### Calculated band gap and effective hole mass of sheets that contain tellurium

Using VASP, the band gap and effective hole mass were calculated at the r2SCAN level for 6 sheets that contain tellurium, and the values are summarised in the following table.

| crystal | band gap (eV) | hole mass (mₑ) |
|---|---|---|
| BiSb3Te3Se3 | 0.7 | 0.503 |
| Sb6Te4Se4S | 0.8 | 0.524 |
| Sn6TeSe10S | 0.9 | 0.414 |
| Pb4TeSeS2 | 1.6 | 0.423 |
| BaBi2Te4 | 1.4 | 0.592 |
| Mo2TeSe3 | 1.4 | 0.636 |

Within this set, the effective hole mass does not vary with the band gap in any systematic way.